Table of densities of states near the Fermi level for crystals that contain silicon

The table below lists densities of states near the Fermi level for 13 crystals that contain silicon. These are calculated values, obtained with SCAN using VASP 6.6.1. Before these calculations, the structures had been relaxed with a different method, PBEsol. Keep in mind that the average atomic mass is simply worked out from the formula and involves no calculation of the crystal.

```json
[
  {"crystal": "NiPtSi3", "structure": "P3m1", "mean atomic mass (u)": 68, "DOS within 0.2 eV of the Fermi level (states/eV per atom)": 0.404},
  {"crystal": "Si2GeC", "structure": "Pm", "mean atomic mass (u)": 35, "DOS within 0.2 eV of the Fermi level (states/eV per atom)": 0.053},
  {"crystal": "SiGeSn", "structure": "C2/m", "mean atomic mass (u)": 73, "DOS within 0.2 eV of the Fermi level (states/eV per atom)": 0.059},
  {"crystal": "Co2PtRuSi4", "structure": "Pm", "mean atomic mass (u)": 66, "DOS within 0.2 eV of the Fermi level (states/eV per atom)": 0.346},
  {"crystal": "Ti2Co2NiSi4", "structure": "P3m1", "mean atomic mass (u)": 43, "DOS within 0.2 eV of the Fermi level (states/eV per atom)": 0.474},
  {"crystal": "Ir2SiGe", "structure": "Pmn2_1", "mean atomic mass (u)": 121, "DOS within 0.2 eV of the Fermi level (states/eV per atom)": 0.490},
  {"crystal": "CePt2Si2", "structure": "P4/nmm", "mean atomic mass (u)": 117, "DOS within 0.2 eV of the Fermi level (states/eV per atom)": 0.644},
  {"crystal": "VW2Si3Ge3", "structure": "Cm", "mean atomic mass (u)": 80, "DOS within 0.2 eV of the Fermi level (states/eV per atom)": 0.316},
  {"crystal": "TaSi4C5", "structure": "P3m1", "mean atomic mass (u)": 35, "DOS within 0.2 eV of the Fermi level (states/eV per atom)": 0.247},
  {"crystal": "Si7C", "structure": "P-4m2", "mean atomic mass (u)": 26, "DOS within 0.2 eV of the Fermi level (states/eV per atom)": 0.029},
  {"crystal": "AlSi2O6", "structure": "C222", "mean atomic mass (u)": 20, "DOS within 0.2 eV of the Fermi level (states/eV per atom)": 0.683},
  {"crystal": "HfTaVSi6", "structure": "P2", "mean atomic mass (u)": 64, "DOS within 0.2 eV of the Fermi level (states/eV per atom)": 0.253},
  {"crystal": "Pt2SiGe", "structure": "P2_1/m", "mean atomic mass (u)": 123, "DOS within 0.2 eV of the Fermi level (states/eV per atom)": 0.222}
]
```

The density of states near the Fermi level is highest for AlSi2O6, with 0.683 states/eV per atom, and lowest for Si7C, with 0.029 states/eV per atom. In this table there is no clear relation between the density of states near the Fermi level and the mean atomic mass. The mean density of states near the Fermi level is 0.110 states/eV per atom for the 3 crystals that contain carbon and 0.389 states/eV per atom for all the others.